Calculations with EAM in LAMMPS 22 Jul 2025 gave the density and volume per atom shown here. The table contains 10 crystals of two elements.

```
crystal  structure  density (g/cm³)  volume per atom (Å³)
Fe3Co2      I4/mmm             8.29                 11.43
Fe7Co        Fm-3m             7.97                 11.71
Co3Cu5       P-6m2             8.03                 12.79
TaFe2     P6_3/mmc            12.43                 13.03
Cu3Au     P6_3/mmc            12.20                 13.19
Pd3Pt         R-3m            14.54                 14.68
W6Mo           R-3            17.93                 15.86
TiW3        P4/mmm            15.36                 16.20
Ag3Pd         Pnnm            10.89                 16.40
AgAu3         Cmmm            17.25                 16.81
```

AgAu3 has the largest volume per atom, with 16.81 Å³. Fe3Co2 has the smallest, with 11.43 Å³. As a rule, a larger volume per atom comes with a higher density. The trend is clear but not strict. Against the trend, the density of Ag3Pd is lower than that of Pd3Pt, at 10.89 g/cm³ against 14.54 g/cm³. This holds although the volume per atom of Ag3Pd is larger, at 16.40 Å³ against 14.68 Å³. The density follows from two quantities. These are the mean atomic mass in u and the volume per atom in Å³. Their quotient times 1.6605 gives the density in g/cm³. TiW3 and Ag3Pd have nearly the same volume per atom, at 16.20 Å³ and 16.40 Å³. Their values of the density differ clearly, at 15.36 g/cm³ and 10.89 g/cm³. A mean volume per atom of 11.98 Å³ holds for the 3 crystals that contain cobalt. The remaining crystals give a mean of 15.17 Å³.